**The effective hole mass and band gap of crystals that contain tin from calculation**

Listed in the table are the effective hole mass and band gap of 9 crystals that contain tin, computed with LDA (VWN) using the FLEUR code. Before these calculations, the structures had been relaxed with another method, rev-vdW-DF2. The mean atomic mass, by contrast, is not a result of the calculations. It can be found from the formula.

```
crystal          hole mass (mₑ)  band gap (eV)  mean atomic mass (u)
SnPbI4 (R-3m)              0.82            1.8                 138.9
GeSnTeS (R3m)              0.16            0.3                  87.8
Ge3SnSe4 (Pm)              0.35            0.5                  81.6
HfSnS4 (P-3m1)             0.77            0.8                  70.9
GeSnS2 (Pmn2_1)            0.31            0.7                  63.9
ZrSnS4 (P-3m1)             0.72            0.7                  56.4
GeSnO2 (P4/nmm)            1.10            0.9                  55.8
ZnSnO2 (P2_1/m)            1.28            1.1                  54.0
MgSnS2 (P4mm)              0.71            0.6                  51.8
```

At one end of the range is ZnSnO2, whose effective hole mass is largest in the table at 1.28 mₑ, and at the other end is GeSnTeS, whose effective hole mass is smallest, at 0.16 mₑ. The effective hole mass follows the band gap fairly well here. In most pairs of crystals, the one with the larger band gap also has the larger effective hole mass. Not every pair follows this pattern. Compare GeSnS2 and MgSnS2: GeSnS2 has the larger band gap, 0.7 eV to 0.6 eV, and still its effective hole mass, 0.31 mₑ, is smaller than the 0.71 mₑ of MgSnS2. It helps to split the table in two. Of the crystals, 4 contain germanium, and their mean effective hole mass is 0.48 mₑ, whereas the other crystals have a mean of 0.86 mₑ.